Minimum direct gap and mean nearest-neighbour distance of single layers

Below, the minimum direct gap and mean nearest-neighbour distance of 7 single layers are shown. These values were obtained from PBEsol calculations in the unnamed plane-wave code.

```
crystal,minimum direct gap (eV),mean nearest-neighbour distance (Å)
BiSb3Te5Se,0.9,2.9511
ScInTe3,1.1,2.8649
ScSbTeSe2,0.6,2.7903
ScInSe3,2.0,2.6563
Sc5SbSe9,1.2,2.6348
ScInS3,2.5,2.5299
GeSnO2,2.6,2.0417
```

The mean nearest-neighbour distance and the minimum direct gap tend to move in opposite directions. A larger mean nearest-neighbour distance is mostly found with a smaller minimum direct gap. One exception is BiSb3Te5Se compared with ScSbTeSe2: BiSb3Te5Se has the larger mean nearest-neighbour distance of the two (2.9511 Å against 2.7903 Å), yet its minimum direct gap is larger (0.9 eV against 0.6 eV). Of all entries, the minimum direct gap of GeSnO2 is largest (2.6 eV). That of ScSbTeSe2 is smallest (0.6 eV).